# Crystals of space group P2/m that contain tin: density, volume per atom and formation energy

For 6 crystals of space group P2/m that contain tin, the density, volume per atom and formation energy were calculated with PBEsol using VASP 6.6.1, and the results are collected in the table below. It should be borne in mind that some of these crystals exist only on paper, as calculations such as these cannot establish whether each can be made.

| crystal | density (g/cm³) | volume per atom (Å³) | formation energy (eV/atom) |
|---|---|---|---|
| Ca4SnPbO8 | 5.47 | 13.32 | −2.4628 |
| CsRbSnPbCl6 | 3.79 | 33.12 | −1.4989 |
| Pd5PtSn8 | 9.56 | 20.81 | −0.4946 |
| CrAgSnS4 | 4.80 | 20.10 | −0.4459 |
| CuAu3Sn4 | 10.90 | 21.50 | −0.1755 |
| Cu3Au5Sn8 | 10.56 | 20.89 | −0.1651 |

Of the crystals listed, Cu3Au5Sn8 has the highest formation energy, at −0.1651 eV/atom, and Ca4SnPbO8 the lowest formation energy, at −2.4628 eV/atom. There is a general tendency for the density to be higher where the formation energy is higher, although the pattern is not strict. An exception is CsRbSnPbCl6 compared with Ca4SnPbO8: although the formation energy of CsRbSnPbCl6 is higher (−1.4989 eV/atom against −2.4628 eV/atom), its density is lower (3.79 g/cm³ against 5.47 g/cm³).